Computed lattice parameter a, Poisson's ratio and longitudinal speed of sound in crystals with the half-Heusler structure

The table lists the lattice parameter a, Poisson's ratio and longitudinal speed of sound of 9 crystals with the half-Heusler structure, calculated with PET-OMAD-S in UPET 0.3.1.

```json
[
  {"crystal": "ZrPdSi", "a (Å)": 6.0309, "Poisson's ratio": 0.330, "longitudinal speed of sound (km/s)": 5.540},
  {"crystal": "NbFeSb", "a (Å)": 5.8923, "Poisson's ratio": 0.298, "longitudinal speed of sound (km/s)": 5.317},
  {"crystal": "AlGaAu", "a (Å)": 6.0278, "Poisson's ratio": 0.403, "longitudinal speed of sound (km/s)": 3.684},
  {"crystal": "GaInPt", "a (Å)": 6.1737, "Poisson's ratio": 0.404, "longitudinal speed of sound (km/s)": 3.536},
  {"crystal": "LiGaC", "a (Å)": 4.9385, "Poisson's ratio": 0.145, "longitudinal speed of sound (km/s)": 7.631},
  {"crystal": "LiGaSi", "a (Å)": 5.8484, "Poisson's ratio": 0.223, "longitudinal speed of sound (km/s)": 5.793},
  {"crystal": "YNiSb", "a (Å)": 6.2712, "Poisson's ratio": 0.250, "longitudinal speed of sound (km/s)": 4.896},
  {"crystal": "LiGaGe", "a (Å)": 5.9383, "Poisson's ratio": 0.221, "longitudinal speed of sound (km/s)": 4.637},
  {"crystal": "ZrPdGe", "a (Å)": 6.0914, "Poisson's ratio": 0.344, "longitudinal speed of sound (km/s)": 4.875}
]
```

The highest longitudinal speed of sound in the table belongs to LiGaC (7.631 km/s), the lowest to GaInPt (3.536 km/s). Crystals with a higher longitudinal speed of sound tend to have a lower Poisson's ratio. ZrPdSi and LiGaGe go against this tendency. The longitudinal speed of sound of ZrPdSi is higher (5.540 km/s against 4.637 km/s), while its Poisson's ratio is higher: 0.330 against 0.221. The series LiGaC 7.631 km/s, LiGaSi 5.793 km/s, LiGaGe 4.637 km/s differs only in one element, taken from successive rows of the same group. The longitudinal speed of sound falls with each step.